The values below are calculated, not measured. They give the linear thermal expansion coefficient at 300 K, heat capacity at 300 K, effective electron mass and bulk modulus of 8 crystals with the half-Heusler structure, from PBEsol runs in VASP.

| crystal | linear thermal expansion at 300 K (×10⁻⁶/K) | isobaric heat capacity at 300 K (J/(K·mol of atoms)) | electron mass (mₑ) | bulk modulus (GPa) |
|---|---|---|---|---|
| LiZnSb | 16.91 | 23.6 | 0.1 | 47.49 |
| LiMgP | 14.17 | 21.8 | 0.3 | 56.22 |
| LiCdP | 15.11 | 23.0 | 0.1 | 60.33 |
| HfPdSn | 7.64 | 24.2 | 0.5 | 138.42 |
| ZrPdGe | 7.60 | 23.8 | 0.7 | 144.72 |
| ZrCoSb | 7.55 | 23.5 | 1.7 | 149.79 |
| TiCoSb | 7.69 | 23.0 | 2.0 | 156.73 |
| VFeSb | 7.38 | 22.8 | 0.5 | 178.58 |

The table shows a trend. When the linear thermal expansion coefficient at 300 K is larger, the bulk modulus is mostly lower. ZrPdGe and TiCoSb are a counterexample. With 7.69 ×10⁻⁶/K against 7.60 ×10⁻⁶/K, TiCoSb has the larger linear thermal expansion coefficient at 300 K. But its bulk modulus is higher: 156.73 GPa, against 144.72 GPa for ZrPdGe. Of all crystals here, VFeSb has the highest bulk modulus. Its value is 178.58 GPa. The lowest bulk modulus belongs to LiZnSb, with 47.49 GPa. Group the crystals that contain lithium. There are 3 of them, with a mean bulk modulus of 54.68 GPa. The others average 153.65 GPa.